# Table: minimum direct gaps of crystals that contain oxygen

The following table covers 18 crystals that contain oxygen. It shows their calculated minimum direct gaps, obtained with optB86b-vdW in VASP 6.6.1. Before these calculations, each structure had been relaxed with PBE+D3(BJ). The mean atomic mass follows from the formula alone. No calculation of the crystal is needed for it.

```json
[
  {"crystal": "Tl2O (R-3m)", "mean atomic mass (u)": 141.59, "minimum direct gap (eV)": 0.489},
  {"crystal": "Bi2S2O (P4/nmm)", "mean atomic mass (u)": 99.62, "minimum direct gap (eV)": 0.884},
  {"crystal": "NbI2O (C2)", "mean atomic mass (u)": 90.68, "minimum direct gap (eV)": 0.760},
  {"crystal": "SnPbO2 (P4/nmm)", "mean atomic mass (u)": 89.48, "minimum direct gap (eV)": 1.698},
  {"crystal": "Sn3PbO4 (Amm2)", "mean atomic mass (u)": 78.42, "minimum direct gap (eV)": 1.620},
  {"crystal": "AuHO (Aem2)", "mean atomic mass (u)": 71.33, "minimum direct gap (eV)": 0.416},
  {"crystal": "SnO (Pmn2_1)", "mean atomic mass (u)": 67.35, "minimum direct gap (eV)": 1.895},
  {"crystal": "ZnCdSn2O4 (P4/nmm)", "mean atomic mass (u)": 59.90, "minimum direct gap (eV)": 1.146},
  {"crystal": "MgSn2O3 (Cmm2)", "mean atomic mass (u)": 51.62, "minimum direct gap (eV)": 1.370},
  {"crystal": "MgZnSn2O4 (P4/nmm)", "mean atomic mass (u)": 48.89, "minimum direct gap (eV)": 1.601},
  {"crystal": "Ta2Mo2O11 (R-3m)", "mean atomic mass (u)": 48.65, "minimum direct gap (eV)": 2.630},
  {"crystal": "NaNbSb2O6 (P4mm)", "mean atomic mass (u)": 45.54, "minimum direct gap (eV)": 1.242},
  {"crystal": "RbNaI2O8 (R3m)", "mean atomic mass (u)": 40.85, "minimum direct gap (eV)": 2.341},
  {"crystal": "AgNO2 (Imm2)", "mean atomic mass (u)": 38.47, "minimum direct gap (eV)": 1.772},
  {"crystal": "GeO2 (P4_2/nmc)", "mean atomic mass (u)": 34.88, "minimum direct gap (eV)": 2.165},
  {"crystal": "RbNaBr2O8 (R3m)", "mean atomic mass (u)": 33.02, "minimum direct gap (eV)": 2.141},
  {"crystal": "RbNaCl2O8 (R3m)", "mean atomic mass (u)": 25.61, "minimum direct gap (eV)": 4.418},
  {"crystal": "CaH2O2 (P-3m1)", "mean atomic mass (u)": 14.82, "minimum direct gap (eV)": 4.267}
]
```

For most crystals here, the minimum direct gap and the mean atomic mass change in opposite directions. A larger minimum direct gap usually comes with a lower mean atomic mass. Not every pair fits. Compare SnO (minimum direct gap 1.895 eV, mean atomic mass 67.35 u) with NaNbSb2O6 (minimum direct gap 1.242 eV, mean atomic mass 45.54 u). The minimum direct gap is larger for SnO, and yet the mean atomic mass is higher. Down the group, the minimum direct gap changes without a consistent direction: RbNaCl2O8 4.418 eV, RbNaBr2O8 2.141 eV, RbNaI2O8 2.341 eV. It helps to look at a subset. Among the crystals, 3 contain rubidium. Their mean minimum direct gap is 2.967 eV, against 1.597 eV for the remaining ones. For the minimum direct gap, the two ends of the range are RbNaCl2O8 and AuHO. RbNaCl2O8 sits at the top with 4.418 eV, and AuHO sits at the bottom with 0.416 eV.

Not every crystal in this list is known to be makeable. Calculations like these do not settle that question, and some of the crystals exist only on paper.